This table covers minimum direct gap and effective hole mass for 7 crystals that contain tellurium. The numbers come from calculations. They were run in GPAW with LDA. A separate method was used for the structures. They were relaxed with rVV10 first. The mean atomic mass is not a calculated result. It follows from the formula.

```
crystal     structure  minimum direct gap (eV)  hole mass (mₑ)  mean atomic mass (u)
Pb4TeSeS2          Pm                      0.4           0.214                 137.4
ScGe2SbTe5       P3m1                      0.5           0.193                 105.6
Sc2Ge2Te5       P-3m1                      0.9           0.814                  97.0
Sn4TeSeS2          Pm                      0.7           0.709                  93.2
Mo4Te3Se4S         Pm                      0.8           1.124                  92.9
Ge4Te2SeS          Pm                      0.7           0.520                  82.1
PTeS2              P1                      0.7           1.017                  55.7
```

There is a trend here. Where the effective hole mass is larger, the minimum direct gap is mostly larger as well. An exception is Pb4TeSeS2 compared with ScGe2SbTe5. Its effective hole mass is larger: 0.214 mₑ versus 0.193 mₑ. Its minimum direct gap is smaller: 0.4 eV versus 0.5 eV. Sc2Ge2Te5 has the largest minimum direct gap in the table, at 0.9 eV. Pb4TeSeS2 has the smallest, at 0.4 eV.